The electron affinity and band gap of 11 films with (100) faces are shown below. They were computed with GPAW 26.7.0 at the LDA level. Structure relaxation was done earlier, with HSE06.

| crystal | crystal structure | film | electron affinity (eV) | band gap (eV) |
|---|---|---|---|---|
| Ba2SrS3(100) | Immm | 11.0 Å | 2.4 | 1.58 |
| SrZnAsF(100) | P4/nmm | 8.1 Å | 2.9 | 0.89 |
| Mg2SbN3(100) | Cmc2_1 | 15.4 Å | 3.6 | 1.60 |
| Ba2HfSe4(100) | I4/mmm | 12.8 Å | 4.0 | 0.66 |
| Sn2Te5(100) | C2/m | 17.5 Å | 4.1 | 0.71 |
| TeO2(100) | P2_12_12_1 | 10.7 Å | 4.2 | 2.73 |
| BeAg2SnS4(100) | I-4 | 14.1 Å | 4.2 | 1.30 |
| CdHgS2(100) | Pna2_1 | 3.6 Å | 4.3 | 1.45 |
| AgSbS(100) | Pnma | 6.2 Å | 4.5 | 0.40 |
| InAlN2(100) | Pna2_1 | 8.6 Å | 4.6 | 1.06 |
| BiVO4(100) | I4_1/amd | 7.3 Å | 4.6 | 3.01 |

Among these crystals, the band gap is largest for BiVO4(100) and smallest for AgSbS(100). The values are 3.01 eV and 0.40 eV. Knowing the electron affinity of a crystal in this table says little about its band gap.